Listing of minimum direct gaps for crystals that contain copper

The table lists minimum direct gaps for 15 crystals that contain copper, calculated with SCAN in GPAW. These calculations use structures relaxed earlier with PBE. The formula alone fixes the mean atomic mass, so no calculation enters that column.

```
crystal         structure  mean atomic mass (u)  minimum direct gap (eV)
AlCuO2           P6_3/mmc                  30.6                      2.9
AlCuO2               R-3m                  30.6                      2.9
CuScO2           P6_3/mmc                  35.1                      2.6
AlGaCu2O4           P-3m1                  36.0                      2.4
NaLi2TiCuSe4        P-42m                  51.6                      2.1
GaCuO2           P6_3/mmc                  41.3                      1.9
Lu3CuTe2S3          P-62m                 104.4                      1.8
ScGaCu2O4           P-3m1                  38.2                      1.7
Sc3CuTe2S3          P-62m                  61.1                      1.5
GaInCu2O4           P-3m1                  47.0                      1.2
InCuO2           P6_3/mmc                  52.6                      1.0
AlInCu2S4             I-4                  49.6                      1.0
CuCl          zinc blende                  49.5                      0.8
In3Cu5O4               Pm                  60.5                      0.4
GaCuSe2             I-42d                  72.8                      0.3
```

In AlCuO2 (P6_3/mmc) 2.9 eV, GaCuO2 1.9 eV, InCuO2 1.0 eV, only one element changes, moving down its group, and the minimum direct gap drops with every step. A larger minimum direct gap mostly comes with a lower mean atomic mass. Not every pair follows the rule. The minimum direct gap of Lu3CuTe2S3 is larger than that of CuCl, 1.8 eV against 0.8 eV, yet its mean atomic mass, 104.4 u, is higher than that of CuCl, 49.5 u. Compare also NaLi2TiCuSe4 with ScGaCu2O4: the larger minimum direct gap belongs to NaLi2TiCuSe4 at 2.1 eV, against 1.7 eV for ScGaCu2O4, yet NaLi2TiCuSe4 has the higher mean atomic mass, 51.6 u against 38.2 u.